Calculated density and mean nearest-neighbour distance of crystals that contain titanium

UPET was used with PET-MAD-S 1.6 to calculate the density and mean nearest-neighbour distance of 19 crystals that contain titanium. The table gives the results. The mean atomic mass is not a calculated result. It follows from the formula.

| crystal | structure | density (g/cm³) | mean nearest-neighbour distance (Å) | mean atomic mass (u) |
|---|---|---|---|---|
| TiSiN2 | P4/nmm | 4.9 | 1.88 | 25.99 |
| TiB | Pnma | 4.6 | 2.08 | 29.34 |
| ZrTiO4 | P2_12_12 | 4.9 | 1.96 | 33.85 |
| Ti3VAl2N2 | P3m1 | 4.5 | 2.23 | 34.57 |
| TiZn2SnO6 | R3 | 6.1 | 1.95 | 39.33 |
| TiAl2Cu | P-6m2 | 4.7 | 2.63 | 41.34 |
| Zr2HfTiO8 | Pmm2 | 6.8 | 2.02 | 44.73 |
| Ti4AlInN2 | P-3m1 | 5.4 | 2.29 | 45.16 |
| TiNbAl5Mo | P4/mmm | 4.8 | 2.75 | 46.45 |
| BaSrTiSnO6 | F-43m | 6.2 | 2.15 | 48.75 |
| TiAgS2 | P-3m1 | 5.2 | 2.54 | 54.96 |
| Ba2HfTiO6 | Fm-3m | 7.3 | 2.18 | 59.70 |
| Zr2TiAl | P4/mmm | 5.4 | 3.00 | 64.32 |
| TiTa2Nb3N6 | P3m1 | 10.0 | 2.21 | 64.38 |
| Zr2TiTaSi4 | Pm | 6.7 | 2.52 | 65.45 |
| TiW2SnS8 | C2/m | 5.3 | 2.43 | 65.89 |
| TiTa2NbC4 | C2/m | 10.5 | 2.20 | 68.84 |
| TiAg4Se2S2 | P-42_1m | 5.5 | 2.46 | 77.93 |
| TiV3Rh12 | Im-3m | 11.0 | 2.66 | 89.73 |

Crystals with a higher mean atomic mass mostly have a higher density as well. TiW2SnS8 is an exception. Its mean atomic mass is higher than that of Zr2HfTiO8, 65.89 u against 44.73 u. Yet its density is lower, 5.3 g/cm³ against 6.8 g/cm³. TiW2SnS8 has the heavier atoms, yet it is the less dense of the two. Its atoms take up more room: 20.54 Å³ per atom against 10.92 Å³ for Zr2HfTiO8. That accounts for it, since density is mean atomic mass over volume per atom. In density, TiV3Rh12 leads the table with 11.0 g/cm³. Ti3VAl2N2 comes last with 4.5 g/cm³. The crystals that contain tantalum number 3. They have a mean density of 9.1 g/cm³. For the rest it is 5.8 g/cm³.